# Crystals of space group F-43m that contain tin, with calculated density of states near the Fermi level and density

This entry gives density of states near the Fermi level and density for 15 crystals of space group F-43m that contain tin. The values come from r2SCAN calculations in the unnamed code.

```
crystal   DOS within 0.2 eV of the Fermi level (states/eV per atom)  density (g/cm³)
LiInAuSn                                                       0.43            8.885
Fe2RuSn                                                        0.66            9.633
InCu4Sn                                                        0.23            8.989
Cu4AuSn                                                        0.34           11.168
Cu4AgSn                                                        0.38            9.396
LiMgAuSn                                                       0.15            7.922
Au5Sn                                                          0.52           15.470
NiCuAgSn                                                       0.37            9.717
ZrNi4Sn                                                        0.89            9.124
LiZnAuSn                                                       0.22            9.233
Cu4PdSn                                                        0.47            9.731
LiScAuSn                                                       0.50            8.254
LiAgAuSn                                                       0.22            9.931
Fe2NiSn                                                        0.41            8.927
Fe2IrSn                                                        0.58           12.043
```

In this table, density of states near the Fermi level and density show no clear relation. For density, the top value is 15.470 g/cm³, for Au5Sn. The bottom value is 7.922 g/cm³, for LiMgAuSn.